# Lattice parameter c, minimum optical phonon frequency, elastic constant C11 and Debye temperature in a set of crystals with the hcp structure

The table below lists the lattice parameter c, minimum optical phonon frequency, elastic constant C11 and Debye temperature of 13 crystals with the hcp structure, all calculated with PET-OMat-S in UPET.

| crystal | c (Å) | min. optical phonon at Γ (cm⁻¹) | C11 (GPa) | elastic Debye temperature (K) |
|---|---|---|---|---|
| Os | 4.3540 | 159 | 686.4 | 449.3 |
| Ir | 4.4449 | 109 | 562.1 | 322.4 |
| Re | 4.4752 | 104 | 516.2 | 353.5 |
| Fe | 3.8832 | 257 | 406.8 | 575.9 |
| Pt | 4.6576 | 36 | 285.2 | 161.0 |
| Cu | 4.1904 | 102 | 212.1 | 340.9 |
| Ti | 4.6572 | 154 | 194.2 | 457.5 |
| Hf | 5.0583 | 73 | 181.1 | 246.9 |
| Al | 4.7858 | 123 | 121.7 | 297.6 |
| Ag | 4.7811 | 66 | 118.8 | 201.3 |
| Mg | 5.1629 | 131 | 59.5 | 387.9 |
| Gd | 5.7581 | 63 | 59.0 | 169.1 |
| Y | 5.6772 | 77 | 58.3 | 209.7 |

- The Debye temperature and the minimum optical phonon frequency mostly rise together here.
- Re and Al go against this. Although Re has the higher Debye temperature of the two, 353.5 K against 297.6 K, its minimum optical phonon frequency is lower, 104 cm⁻¹ against 123 cm⁻¹.
- Fe has the highest minimum optical phonon frequency here, 257 cm⁻¹, while Pt has the lowest minimum optical phonon frequency, 36 cm⁻¹.